Calculated mean nearest-neighbour distance and density of crystals of three elements

The table covers 16 crystals of three elements. Its columns give the mean nearest-neighbour distance and density, as calculated with r2SCAN in GPAW. The mean atomic mass depends only on the formula. The calculations do not affect it.

```
crystal,mean nearest-neighbour distance (Å),density (g/cm³),mean atomic mass (u)
TiSiC2 (P6_3mc),1.93,3.534,25
Ca3SiO (Imma),2.51,2.613,33
Si2GeP4 (P2_1/m),2.25,2.694,36
ScZrAl6 (Fm-3m),2.89,3.627,37
AlGaS3 (Cc),2.24,2.914,39
MgSnN2 (R3m),2.04,5.065,43
NaS4I (I4_1/amd),2.37,2.609,46
Li2GaPd (F-43m),2.62,5.682,48
TiAlNi2 (Heusler),2.53,6.378,48
CaAs2C (R-3m),2.08,2.787,50
CsNa2P (Heusler),3.28,3.207,52
MnCrGa (I4mm),2.42,8.233,59
Y2Ga8Co (P4/mmm),2.73,6.781,72
SrBi2S6 (P-31m),2.67,4.572,78
GeSnTe2 (R3m),2.93,6.162,112
HgPbSe2 (R-3m),2.94,8.885,141
```

The mean atomic mass and the density tend to rise together. A higher mean atomic mass usually goes with a higher density. NaS4I and TiSiC2 are an exception. NaS4I has the higher mean atomic mass (46 u against 25 u). Yet its density is lower, at 2.609 g/cm³ against 3.534 g/cm³. The density of NaS4I is below that of TiSiC2, even though NaS4I has the heavier atoms. This follows from the volume per atom. For NaS4I it is 29.501 Å³, and for TiSiC2 it is 11.742 Å³. The larger volume more than makes up for the higher mass. The lowest density is found for NaS4I, with 2.609 g/cm³. The highest is found for HgPbSe2, with 8.885 g/cm³.